# Shear modulus, bulk modulus and Debye temperature of crystals of three elements

Below are 11 crystals of three elements. Their shear modulus, bulk modulus and Debye temperature were calculated with rSCAN. The program was GPAW.

```
crystal                shear modulus (GPa)  bulk modulus (GPa)  elastic Debye temperature (K)
RbKTe (half-Heusler)                  5.90               13.15                            131
NaLi3I4 (Pm-3m)                      12.38               19.40                            190
CsLiSe (P4/nmm)                      12.48               20.09                            186
NaLiS (half-Heusler)                 15.06               34.78                            362
Sr3PbO (Pm-3m)                       35.98               45.85                            270
LiZnAs (half-Heusler)                46.77               60.87                            400
LiZnP (half-Heusler)                 57.50               70.81                            519
Al4AsP3 (I-42m)                      50.26               87.23                            515
TiNiSn (half-Heusler)                76.98              137.80                            418
TiPdGe (half-Heusler)                55.67              149.22                            357
TiNiGe (half-Heusler)                94.61              161.78                            506
```

The Debye temperature ranges from 131 K for RbKTe to 519 K for LiZnP. As a rule, a higher Debye temperature goes with a higher shear modulus in this table. Not every pair follows the trend. For LiZnAs, the Debye temperature is 400 K and the shear modulus is 46.77 GPa. For TiPdGe, they are 357 K and 55.67 GPa. So LiZnAs has the higher Debye temperature but the lower shear modulus. LiZnP and TiNiGe also depart from the tendency: LiZnP has the higher Debye temperature (519 K against 506 K), yet its shear modulus is lower (57.50 GPa against 94.61 GPa).